In the table, calculated values of the formation energy and mean nearest-neighbour distance are given for 9 crystals of space group Amm2. The calculations were performed with GPAW 26.7.0 at the r2SCAN level. Unlike the other quantities, the mean atomic mass follows from the composition alone and was not obtained from the calculations.

```
crystal,formation energy (eV/atom),mean atomic mass (u),mean nearest-neighbour distance (Å)
CaTiO3,-3.3670,27,1.9794
BaTi2PbO6,-2.9433,54,2.0293
TiGeO3,-2.3220,34,1.8426
BaSn2PbO6,-2.0082,68,2.1643
Li6SbPTe8,-0.5451,76,2.7031
Ti3VSi8,-0.4700,35,2.4785
Al3GaSbAs3,-0.4652,62,2.4884
Zn3Ag5,-0.0127,92,2.7877
Ta2Cu5Rh,0.0223,98,2.5587
```

A tendency is observed for the mean nearest-neighbour distance to be larger where the mean atomic mass is higher. Not every pair fits. For BaTi2PbO6 the mean atomic mass is 54 u and the mean nearest-neighbour distance is 2.0293 Å. For Ti3VSi8 they are 35 u and 2.4785 Å. The mean nearest-neighbour distance of BaTi2PbO6 is smaller, although its mean atomic mass is higher. Of all entries, Zn3Ag5 has the largest mean nearest-neighbour distance and TiGeO3 the smallest, with 2.7877 Å and 1.8426 Å respectively.